Crystals of space group Cmmm that contain oxygen: formation energy and band gap

The table below holds 14 crystals of space group Cmmm that contain oxygen. Its columns give the formation energy and band gap. The values come from calculations with PBE in ABINIT.

| crystal | formation energy (eV/atom) | band gap (eV) |
|---|---|---|
| BaSrHf2O6 | -3.3204 | 3.665 |
| YTaO4 | -3.1206 | 2.756 |
| ScNbO4 | -3.0168 | 2.124 |
| VAlO4 | -2.4919 | 0.276 |
| ZrGeO4 | -2.3891 | 1.304 |
| TaBiO4 | -2.0554 | 1.954 |
| W2MoO9 | -2.0220 | 0.303 |
| NbW2MoO8 | -2.0121 | 0.000 |
| TaAsO4 | -1.9284 | 1.092 |
| NbRuW2O8 | -1.9013 | 0.000 |
| VInO4 | -1.8158 | 0.623 |
| MnCrO4 | -1.7945 | 0.000 |
| NbIrW2O8 | -1.7678 | 0.000 |
| Re2MoO9 | -1.6930 | 0.000 |

The 4 crystals that contain tungsten have a mean band gap of 0.076 eV. The others have a mean of 1.379 eV. A larger band gap usually means a lower formation energy in this table. The link is a tendency, not an exact one. TaAsO4 and VAlO4 do not fit the tendency. TaAsO4 has a larger band gap (1.092 eV, against 0.276 eV for VAlO4). Its formation energy is higher all the same (-1.9284 eV/atom, against -2.4919 eV/atom). Likewise, compare VInO4 with NbW2MoO8. The band gap of VInO4 is 0.623 eV, and that of NbW2MoO8 is 0.000 eV. The larger band gap belongs to VInO4. The formation energy of VInO4 is nevertheless higher, with -1.8158 eV/atom against -2.0121 eV/atom.